A data brief on crystals of space group R3m: mean nearest-neighbour distance and density

We calculated the mean nearest-neighbour distance and density of 15 crystals of space group R3m with LDA, using CP2K. The results are summarized in the table. The mean atomic mass is not a result of the calculations. It follows directly from the formula. The densities here are likely slightly too high, since LDA usually gives volumes slightly smaller than measured. Some of these crystals exist only on paper, and calculations of this kind do not show which of them can be made.

```
crystal	mean nearest-neighbour distance (Å)	mean atomic mass (u)	density (g/cm³)
Al3InAsP3	2.3815	45	3.471
Si7Ge2C5	1.9417	29	3.738
Zn7Se3S4	2.3284	59	4.878
AsP	2.4176	53	4.899
Ga2In2As3P	2.4713	78	5.350
Ga2TeSe	2.4808	87	5.456
SiPbAs2	2.4288	96	5.755
Ga2AsN	2.0793	57	5.796
LaZrBr2	2.8800	97	5.811
ScSbTeSe2	2.7666	90	5.848
NiS	2.1840	45	5.899
Zn6CuO7	1.9454	41	5.903
ZnCoAsBr	2.2980	70	6.039
SiSn2C	2.1215	69	6.051
V6Bi3Sb	2.6394	105	9.814
```

As a rule, the mean atomic mass is higher where the mean nearest-neighbour distance is larger, though the trend is not strict. One exception is Al3InAsP3. Its mean nearest-neighbour distance of 2.3815 Å is larger than the 2.1215 Å of SiSn2C, but its mean atomic mass, 45 u, is lower than that of SiSn2C, 69 u.

The mean nearest-neighbour distance of AsP, 2.4176 Å, is close to the 2.4288 Å of SiPbAs2. Their values of the mean atomic mass are well apart, 53 u and 96 u. The mean nearest-neighbour distance is largest for LaZrBr2 and smallest for Si7Ge2C5, with values of 2.8800 Å and 1.9417 Å.